Calculated density, elastic constant C13 and estimated Vickers hardness for crystals that contain antimony

For 8 crystals that contain antimony the density, elastic constant C13 and estimated Vickers hardness were computed with MACE-MPA-0, using MACE, and the results are listed below.

```
crystal,structure,density (g/cm³),C13 (GPa),estimated Vickers hardness (GPa)
InSb,wurtzite,5.4,21.8,2.7
Al2In5Sb7,R3m,5.1,24.4,2.8
Ga2InSbAs2,P3m1,5.2,28.5,3.0
AlGa2SbAs2,P3m1,4.7,30.8,4.1
GaIn2Sb3,I-4m2,5.4,36.1,3.0
Al2GaSbP2,P3m1,3.6,44.2,5.2
Al7Sb3P4,R3m,3.3,47.5,4.7
Ga2SbP,P-4m2,4.9,48.2,4.9
```

In most cases, a crystal whose density is higher has an estimated Vickers hardness that is lower. An example that does not fit is GaIn2Sb3 against Al2In5Sb7: 5.4 g/cm³ against 5.1 g/cm³ in density, but 3.0 GPa against 2.8 GPa in estimated Vickers hardness, so the estimated Vickers hardness of GaIn2Sb3 is higher. The 3 crystals that contain phosphorus have a mean density of 3.9 g/cm³, while the rest average 5.2 g/cm³.